**Density of states near the Fermi level and volume per atom of crystals of space group P-3m1 that contain sulfur**

Each row is one of 13 crystals of space group P-3m1 that contain sulfur. The density of states near the Fermi level and volume per atom come from calculations with PBE+D3(BJ). The program was VASP.

```
crystal,DOS within 0.2 eV of the Fermi level (states/eV per atom),volume per atom (Å³)
TiPt2S6,0.2,17.93
TiPtSe2S2,0.2,19.16
Hf2TaSe2S4,0.3,21.30
TaSnS4,0.3,20.46
LiTi3S6,0.4,16.80
NbSnS4,0.4,20.32
HfVSe2S2,0.4,20.01
NbPtS4,0.4,18.39
HfNbS4,0.4,19.85
ZnAg2SiS4,0.4,18.82
LiW3S6,0.5,16.13
TiNb2Se2S4,0.5,19.01
As3Se2S,0.6,20.08
```

- Hf2TaSe2S4 has the largest volume per atom in the table, at 21.30 Å³. LiW3S6 has the smallest volume per atom, at 16.13 Å³.
- These crystals show no clear relation between density of states near the Fermi level and volume per atom.
- 3 crystals in the table contain hafnium. Their mean volume per atom is 20.39 Å³. The rest average 18.71 Å³.